Calculated effective electron mass and band gap of crystals that contain sulfur

This brief covers 18 crystals that contain sulfur. Their effective electron mass and band gap, as listed in the table, were calculated with SCAN+rVV10 in VASP 6.6.1.

```
crystal     structure  electron mass (mₑ)  band gap (eV)
PdSnS          Pca2_1                 0.7            0.3
Pb2SeS          P-4m2                 0.4            0.4
TiS3           P2_1/m                 0.9            0.5
Cd2HgSeS2        Imm2                 0.1            0.5
CuAu2PS4          I-4                 0.1            0.6
ScInSeS           R3m                 0.5            0.6
InBiTeS2           Pm                 0.3            0.7
MgPb2S3          Immm                 0.3            0.8
HgPtS2           P3m1                 0.3            0.9
MgGaInS4          R3m                 0.2            1.2
MgCd3Se2S2        R3m                 0.1            1.3
InBiS3            R3m                 0.2            1.4
CuAg2PS4          I-4                 0.2            1.6
SrMnSO6          P312                 1.3            1.9
Mg4Te3S            Cm                 0.3            2.4
Mg4TeS3            Cm                 0.3            2.4
Na2CuPS4          I-4                 2.0            2.4
GaBiSO6          P312                 0.7            2.7
```

Comparing band gap with effective electron mass across the table reveals no clear trend. Averaged over the 4 crystals that contain selenium, the band gap is 0.7 eV. For the remaining crystals the mean is 1.4 eV.